Listed here are 12 films that contain aluminium with their work function, surface energy, density of states near the Fermi level and mean nearest-neighbour distance, each obtained from a PBE calculation in Quantum ESPRESSO.

```
crystal          crystal structure    film  work function (eV)  surface energy (J/m²)  DOS within 0.2 eV of the Fermi level (states/eV per atom)  mean nearest-neighbour distance (Å)
V2AlC(10-10)              P6_3/mmc   7.6 Å                4.02                  3.056                                                      0.917                               2.1577
La2AlPtSi2(100)               Imm2   4.3 Å                2.83                  1.154                                                      0.885                               2.6470
Al2Si(10-10)             CdI2 type  17.2 Å                4.18                  0.814                                                      0.391                               2.7095
AlInBi2(11-20)                R-3m   6.4 Å                4.04                  0.410                                                      0.759                               2.9304
Al2NiPt(100)                Pmn2_1   4.1 Å                4.70                  1.640                                                      0.526                               2.4878
NbAl2Ru3(10-10)              P-3m1   3.8 Å                4.55                  2.591                                                      1.181                               2.5314
Al3Ir(11-20)              P6_3/mmc   4.3 Å                4.58                  1.338                                                      0.340                               2.5221
AlCu(11-20)                WC type   5.6 Å                4.03                  1.121                                                      0.431                               2.4743
AlRu(110)                CsCl type  17.0 Å                4.71                  2.266                                                      0.902                               2.5931
Nb4AlTe8(001)                F-43m  11.2 Å                4.72                  0.258                                                      0.482                               2.7009
AlPt(101)                   P4/mmm  12.8 Å                4.85                  0.998                                                      0.279                               2.6116
MnAlNi(11-20)             P6_3/mmc   6.2 Å                4.71                  1.881                                                      0.933                               2.4441
```

The highest density of states near the Fermi level in the table belongs to NbAl2Ru3(10-10), at 1.181 states/eV per atom, and the lowest to AlPt(101), at 0.279 states/eV per atom. Crystals with a higher density of states near the Fermi level mostly have a higher surface energy as well, though not in every case. For AlInBi2(11-20) and Al3Ir(11-20), things go the other way: AlInBi2(11-20) leads in density of states near the Fermi level with 0.759 states/eV per atom against 0.340 states/eV per atom, but its surface energy is lower, at 0.410 J/m² compared with 1.338 J/m². One more exception appears for Nb4AlTe8(001) and AlPt(101). Even though Nb4AlTe8(001) has the higher density of states near the Fermi level, 0.482 states/eV per atom versus 0.279 states/eV per atom for AlPt(101), the surface energy of Nb4AlTe8(001) is lower, with 0.258 J/m² versus 0.998 J/m². Although V2AlC(10-10) and MnAlNi(11-20) have nearly the same density of states near the Fermi level (0.917 states/eV per atom and 0.933 states/eV per atom), their surface energies differ clearly, at 3.056 J/m² and 1.881 J/m².